**Results for films that contain niobium: work function and density of states near the Fermi level**

The table lists the work function and density of states near the Fermi level of 11 films that contain niobium, calculated with rev-vdW-DF2 in CP2K 2026.2. The crystal structures were relaxed beforehand with a different method, PBE.

```
crystal,crystal structure,film,work function (eV),DOS within 0.2 eV of the Fermi level (states/eV per atom)
TaNbTc2(110),–,"9 Å, Ta at the surface",4.9,0.812
Ta2NbSi6(001),C222,6.6 Å,4.6,0.864
TiNbP2(100),Imm2,8.3 Å,4.7,0.907
TiNb2CN2(110),I4mm,8.8 Å,3.6,0.499
HfNbC2(11-20),R-3m,4.8 Å,4.1,0.580
Ta2NbV2C5(010),Immm,4.4 Å,3.9,0.471
Nb2MoCN2(11-20),P-6m2,8.9 Å,4.4,0.485
NbWSi4(100),C2/m,12.1 Å,4.4,0.503
NbW2Mo(010),Imm2,6.8 Å,4.9,0.996
TaNbN2(100),Imm2,8.9 Å,4.5,0.535
TiNbSi4(110),F222,4.2 Å,4.4,0.749
```

Sorting by density of states near the Fermi level shows a tendency: a higher density of states near the Fermi level is usually paired with a larger work function. One exception is HfNbC2(11-20) against Nb2MoCN2(11-20): HfNbC2(11-20) has the higher density of states near the Fermi level (0.580 states/eV per atom against 0.485 states/eV per atom), yet its work function is smaller (4.1 eV against 4.4 eV). Likewise, TiNbSi4(110) and TaNbN2(100) do not follow the tendency: although the density of states near the Fermi level of TiNbSi4(110) (0.749 states/eV per atom) is higher than that of TaNbN2(100) (0.535 states/eV per atom), the work function of TiNbSi4(110) (4.4 eV) is smaller than that of TaNbN2(100) (4.5 eV). The density of states near the Fermi level of TiNb2CN2(110), 0.499 states/eV per atom, is close to that of NbWSi4(100), 0.503 states/eV per atom. Their work functions differ clearly: 3.6 eV against 4.4 eV.